Density and mean nearest-neighbour distance of crystals of three elements

The density and mean nearest-neighbour distance of 13 crystals of three elements were calculated with PBEsol in VASP, and the results are collected in the following table. The mean atomic mass is included for reference. It is derived from the formula rather than from the calculations.

\begin{tabular}{lrrrr}
\hline
crystal & structure & mean atomic mass (u) & density (g/cm³) & mean nearest-neighbour distance (Å) \\
\hline
La2Be3P4 & P-6m2 & 47.6 & 3.7 & 2.286 \\
W2MoS9 & P-3m1 & 62.7 & 4.2 & 2.312 \\
Ti4SeC & I-4m2 & 47.1 & 4.8 & 2.160 \\
Y3GaN4 & Pm & 49.1 & 5.2 & 2.117 \\
Zr2GeO3 & P-6m2 & 50.5 & 6.3 & 2.279 \\
WSnO5 & Amm2 & 54.6 & 6.5 & 1.902 \\
PbSnS2 & C2/m & 97.5 & 6.5 & 2.883 \\
TaNb3Se8 & P2/m & 91.0 & 7.1 & 2.549 \\
HgTe2I & Pmma & 145.7 & 7.4 & 2.869 \\
Pb4Se3S & Imma & 137.2 & 8.2 & 2.994 \\
Ho2SO2 & P-3m1 & 78.8 & 8.3 & 2.358 \\
NiCu8Sb3 & I-4m2 & 77.7 & 9.2 & 2.676 \\
Pt2Te3Se & P1 & 142.0 & 10.2 & 2.625 \\
\hline
\end{tabular}

- A higher density is, for most entries, accompanied by a higher mean atomic mass.
- One exception concerns NiCu8Sb3 and PbSnS2. The density is higher for NiCu8Sb3 (9.2 g/cm³) than for PbSnS2 (6.5 g/cm³), whereas the mean atomic mass is lower for NiCu8Sb3 (77.7 u) than for PbSnS2 (97.5 u).
- Compared with NiCu8Sb3, PbSnS2 has heavier atoms and yet a lower density. Its atoms take up more room (24.73 Å³ against 13.97 Å³ per atom), and because density equals mean atomic mass over volume per atom, this fully accounts for the result.
- Pt2Te3Se and La2Be3P4 mark the two ends of the density range, at 10.2 g/cm³ and 3.7 g/cm³ respectively.
- A similar density does not imply a similar mean atomic mass: Pb4Se3S and Ho2SO2 agree closely in density (8.2 g/cm³ and 8.3 g/cm³), yet their mean atomic masses are 137.2 u and 78.8 u.